Results for sheets that contain hafnium: energy above the bulk and mean nearest-neighbour distance

The following table contains calculated energy above the bulk and mean nearest-neighbour distance for 15 sheets that contain hafnium. The calculations were done with rev-vdW-DF2 in CP2K 2026.2.

| crystal | form | energy above the bulk (J/m²) | mean nearest-neighbour distance (Å) |
|---|---|---|---|
| Hf3TiTe8 | single layer | 0.330 | 2.85 |
| ZrHf3Se8 | 2 layers | 0.366 | 2.68 |
| HfTeS | 4 layers | 0.379 | 2.66 |
| HfPt3Te4Se4 | 2 layers | 0.458 | 2.63 |
| HfTaSe4 | single layer | 0.405 | 2.63 |
| ZrHfTiSe6 | single layer | 0.354 | 2.62 |
| HfSnSe2S2 | 2 layers | 0.337 | 2.60 |
| HfSnSeS3 | 2 layers | 0.369 | 2.58 |
| HfS2 | 4 layers | 0.368 | 2.54 |
| ZrHf3S8 | single layer | 0.418 | 2.54 |
| HfTiSe2S2 | single layer | 0.361 | 2.50 |
| HfNbS4 | 4 layers | 0.461 | 2.50 |
| HfPtS4 | single layer | 0.396 | 2.45 |
| HfTiN2Cl2 | 2 layers | 0.244 | 2.19 |
| ZrHfO4 | single layer | 0.290 | 2.09 |

The lowest energy above the bulk in this set is that of HfTiN2Cl2 (0.244 J/m²), and the highest is that of HfNbS4 (0.461 J/m²). In this table I see no clear relation between the mean nearest-neighbour distance and the energy above the bulk. The mean energy above the bulk is 0.322 J/m² among the 4 crystals that contain titanium and 0.386 J/m² among the others.